## Calculated surface energy and mean nearest-neighbour distance for films with (11-20) faces

The table below lists the surface energy and mean nearest-neighbour distance of 10 films with (11-20) faces, all calculated with PET-OMat-S in UPET.

\begin{tabular}{lrrrr}
\hline
crystal & crystal structure & film & surface energy (J/m²) & mean nearest-neighbour distance (Å) \\
\hline
MgZnO2(11-20) & P3m1 & 9.9 Å & 1.125 & 1.9507 \\
FeNi(11-20) & WC type & 6.3 Å & 2.339 & 2.4291 \\
CdPb3S4(11-20) & R-3m & 10.4 Å & 0.316 & 2.6773 \\
GeSn2C(11-20) & R3m & 5.9 Å & 0.301 & 2.2094 \\
FeCo2(11-20) & P-6m2 & 3.7 Å & 2.473 & 2.3837 \\
TiAl(11-20) & WC type & 7.2 Å & 1.505 & 2.7578 \\
HfTiVN3(11-20) & P3m1 & 4.6 Å & 2.456 & 2.0151 \\
GaInP2(11-20) & R-3m & 5.7 Å & 0.586 & 2.5423 \\
PdPt(11-20) & R-3m & 7.0 Å & 1.745 & 2.6714 \\
LiYS2(11-20) & R-3m & 7.7 Å & 0.796 & 2.4803 \\
\hline
\end{tabular}

Here the surface energy and the mean nearest-neighbour distance appear to be largely unrelated. Of all entries, GeSn2C(11-20) has the lowest surface energy at 0.301 J/m², whereas FeCo2(11-20) reaches 2.473 J/m², the highest surface energy listed.